Computed band gap, ionisation energy and electron affinity for films that contain arsenic

Calculations with revPBE, carried out in SIESTA, provided the band gap, ionisation energy and electron affinity of the 9 films that contain arsenic given in the table. The geometries were not relaxed in these calculations but had been optimized earlier with PBEsol.

```
crystal             crystal structure    film  band gap (eV)  ionisation energy (eV)  electron affinity (eV)
Tl3AsSe3(11-20)                   R3m   4.9 Å           1.82                     4.3                     2.4
NaLiAsPN4(100)                    I-4  12.4 Å           1.19                     4.2                     3.0
AlAs(10-10)                  wurtzite  17.4 Å           1.62                     5.2                     3.5
Ga3SbAs2(010)                    Imm2  12.3 Å           0.68                     4.4                     3.7
Al2GaIn3As3P3(010)                 Cm  18.4 Å           1.15                     5.0                     3.9
InAs(110)                 zinc blende  17.2 Å           0.63                     4.7                     4.1
In2AsN(11-20)                    P3m1   7.7 Å           0.49                     4.7                     4.2
MgSnAs2(11-20)                    R3m   8.6 Å           0.69                     5.0                     4.3
AlGaInAs3(010)                     Cm   6.2 Å           0.39                     4.9                     4.5
```

In general, a larger electron affinity is accompanied by a smaller band gap. One deviation from the trend is found when MgSnAs2(11-20) is compared with InAs(110): with a larger electron affinity (4.3 eV against 4.1 eV), MgSnAs2(11-20) nevertheless has a band gap that is larger (0.69 eV against 0.63 eV). With 1.82 eV, Tl3AsSe3(11-20) has the largest band gap of all crystals in the table, whereas the band gap of AlGaInAs3(010) is smallest, at 0.39 eV. Averaged over the 4 crystals that contain indium, the band gap is 0.67 eV. For the other crystals, the average is 1.20 eV.